## Calculated maximum atomic spin moment, work function and density of states near the Fermi level of films that contain nickel

This table gives maximum atomic spin moment, work function and density of states near the Fermi level for 7 films that contain nickel. Calculations done in SIESTA at the PBE level. Note on geometry. Relaxed earlier with PBEsol, a different method.

| crystal | crystal structure | film | max. spin moment of an atom (μB) | work function (eV) | DOS within 0.2 eV of the Fermi level (states/eV per atom) |
|---|---|---|---|---|---|
| Fe5Ni(010) | Cmmm | 7.8 Å | 2.844 | 4.622 | 0.97 |
| Fe2Ni(10-11) | CdI2 type | 4.0 Å | 2.798 | 4.577 | 1.05 |
| Fe5Ni2(100) | C2/m | 12.2 Å | 2.716 | 4.233 | 0.97 |
| Ni3Au2(10-11) | R-3m | 9.4 Å | 0.780 | 4.877 | 1.37 |
| Ni6Pt(100) | C2/m | 5.0 Å | 0.768 | 4.158 | 1.72 |
| Ni3Pd2(001) | – | 9 Å, Pd at the surface | 0.760 | 5.047 | 1.49 |
| NiCu3(11-20) | R-3m | 3.7 Å | 0.633 | 4.294 | 0.60 |

Maximum atomic spin moment and density of states near the Fermi level do not follow each other here in any clear way.